For this part of the work we calculated the density and mean nearest-neighbour distance of 14 crystals that contain aluminium, using HSE06 as implemented in the unnamed code, and the results are collected in the table below. The mean atomic mass in the table is not a result of the calculations but follows directly from the formula.

\begin{tabular}{lrrrr}
\hline
crystal & structure & mean atomic mass (u) & density (g/cm³) & mean nearest-neighbour distance (Å) \\
\hline
AlIn3Se4 & Pm-3m & 85.9 & 6.0 & 2.882 \\
Al5Ag & Pmmm & 40.5 & 4.1 & 2.822 \\
AlPt3 & Cu3Au type & 153.1 & 17.4 & 2.743 \\
Al3Ir5 & Cmmm & 130.3 & 15.8 & 2.578 \\
Al8AgAu4Pt3 & P1 & 106.1 & 10.6 & 2.529 \\
AlGaAg2S4 & P3m1 & 55.1 & 4.9 & 2.429 \\
Zr5HfAl2N2 & Amm2 & 71.7 & 6.9 & 2.381 \\
Al3GaAs2P2 & P-1 & 45.3 & 3.4 & 2.362 \\
Al2CuAuS4 & I-4 & 55.3 & 4.7 & 2.303 \\
AlGaPN & I-4m2 & 35.4 & 4.6 & 2.292 \\
Al2W2S7O & Imm2 & 55.2 & 4.9 & 2.134 \\
AlCuO2 & R-3m & 30.6 & 5.1 & 1.873 \\
TaAl2N3O & Immm & 41.8 & 5.8 & 1.838 \\
Al3Si5N9O & Pbcm & 20.2 & 3.3 & 1.722 \\
\hline
\end{tabular}

- Of all the entries, AlPt3 shows the highest density, namely 17.4 g/cm³, and Al3Si5N9O the lowest, namely 3.3 g/cm³.
- There is a general tendency for the density to be higher where the mean atomic mass is higher, even if not every crystal follows it.
- The comparison between Al3GaAs2P2 and AlCuO2 runs the other way. Although the mean atomic mass of Al3GaAs2P2 is higher, at 45.3 u against 30.6 u, its density is lower, at 3.4 g/cm³ against 5.1 g/cm³.
- Although the atoms of Al3GaAs2P2 are heavier, it is the less dense of the two because they take up more room, with a volume per atom of 22.3 Å³ against 10.0 Å³ for AlCuO2. Since density is the mean atomic mass divided by the volume per atom, the larger volume accounts for the result.